# Crystals that contain nickel and their degree of spin polarisation near the Fermi level, density of states near the Fermi level and net spin moment per atom

The degree of spin polarisation near the Fermi level, density of states near the Fermi level and net spin moment per atom of 9 crystals that contain nickel were calculated with r2SCAN+rVV10 in VASP, and the results are collected in the following table. All values refer to crystal structures that had been relaxed with PBEsol in an earlier step. The mean atomic mass is not a result of the calculations but follows directly from the chemical formula.

```json
[
  {"crystal": "GdNi2Si2", "structure": "I4/mmm", "mean atomic mass (u)": 66.2, "degree of spin polarisation (%)": 17.63, "DOS within 0.2 eV of the Fermi level (states/eV per atom)": 0.61, "net moment per atom (μB)": 1.5},
  {"crystal": "Fe2Co2Ni3Pd", "structure": "Pmm2", "mean atomic mass (u)": 64.0, "degree of spin polarisation (%)": 54.50, "DOS within 0.2 eV of the Fermi level (states/eV per atom)": 0.57, "net moment per atom (μB)": 1.5},
  {"crystal": "FeNi2Pt", "structure": "Pmma", "mean atomic mass (u)": 92.1, "degree of spin polarisation (%)": 55.20, "DOS within 0.2 eV of the Fermi level (states/eV per atom)": 0.56, "net moment per atom (μB)": 1.3},
  {"crystal": "NiPdPt", "structure": "P3m1", "mean atomic mass (u)": 120.1, "degree of spin polarisation (%)": 57.48, "DOS within 0.2 eV of the Fermi level (states/eV per atom)": 0.76, "net moment per atom (μB)": 0.6},
  {"crystal": "FeNi2Pt2", "structure": "Imm2", "mean atomic mass (u)": 112.7, "degree of spin polarisation (%)": 59.39, "DOS within 0.2 eV of the Fermi level (states/eV per atom)": 0.74, "net moment per atom (μB)": 1.1},
  {"crystal": "Fe4Ni", "structure": "I4/mmm", "mean atomic mass (u)": 56.4, "degree of spin polarisation (%)": 61.40, "DOS within 0.2 eV of the Fermi level (states/eV per atom)": 0.69, "net moment per atom (μB)": 2.3},
  {"crystal": "MnFe2Ni5Pt2", "structure": "P4mm", "mean atomic mass (u)": 85.0, "degree of spin polarisation (%)": 62.87, "DOS within 0.2 eV of the Fermi level (states/eV per atom)": 0.95, "net moment per atom (μB)": 1.4},
  {"crystal": "Co5Ni4Pd", "structure": "P3m1", "mean atomic mass (u)": 63.6, "degree of spin polarisation (%)": 68.90, "DOS within 0.2 eV of the Fermi level (states/eV per atom)": 0.89, "net moment per atom (μB)": 1.2},
  {"crystal": "Co5Ni", "structure": "P2/m", "mean atomic mass (u)": 58.9, "degree of spin polarisation (%)": 70.41, "DOS within 0.2 eV of the Fermi level (states/eV per atom)": 0.89, "net moment per atom (μB)": 1.6}
]
```

Mean atomic mass and net spin moment per atom are negatively correlated in this set: crystals whose mean atomic mass is higher mostly have a smaller net spin moment per atom. Compared with Co5Ni4Pd, GdNi2Si2 combines a higher mean atomic mass (66.2 u versus 63.6 u) with a larger net spin moment per atom (1.5 μB versus 1.2 μB), contrary to the tendency stated above. The 4 crystals that contain platinum have a mean net spin moment per atom of 1.1 μB, compared with 1.6 μB for the others. With 2.3 μB, Fe4Ni has the largest net spin moment per atom of all entries, whereas the net spin moment per atom of NiPdPt, 0.6 μB, is the smallest.